Results for crystals that contain lithium: effective hole mass, density and minimum direct gap

The table lists effective hole mass, density and minimum direct gap for 9 crystals that contain lithium, all calculated with LDA in Quantum ESPRESSO 7.5.

| crystal | hole mass (mₑ) | density (g/cm³) | minimum direct gap (eV) |
|---|---|---|---|
| LiBS2 (P3m1) | 0.881 | 2.4 | 1.32 |
| RbLiSe (P4/nmm) | 0.820 | 3.9 | 2.50 |
| RbLiS (P4/nmm) | 0.981 | 3.2 | 3.02 |
| LiAlO2 (R-3m) | 1.698 | 3.5 | 6.91 |
| LiZnAs (half-Heusler) | 0.122 | 5.0 | 0.76 |
| LiPN2 (I-42d) | 1.251 | 3.0 | 4.42 |
| KLi2BN2 (I4/mmm) | 1.201 | 2.3 | 3.93 |
| LiMgAs (half-Heusler) | 0.281 | 3.1 | 1.78 |
| Li2SiN2 (I4/mmm) | 1.254 | 1.8 | 1.60 |

Of the crystals listed, LiAlO2 had the largest effective hole mass, 1.698 mₑ, and LiZnAs the smallest effective hole mass, 0.122 mₑ. A tendency showed between minimum direct gap and effective hole mass: the two mostly rose together. Against this tendency, RbLiS had a larger minimum direct gap than Li2SiN2 (3.02 eV and 1.60 eV) but a smaller effective hole mass (0.981 mₑ and 1.254 mₑ). A mean effective hole mass of 1.235 mₑ was found for the 3 crystals that contain nitrogen, and of 0.797 mₑ for the others.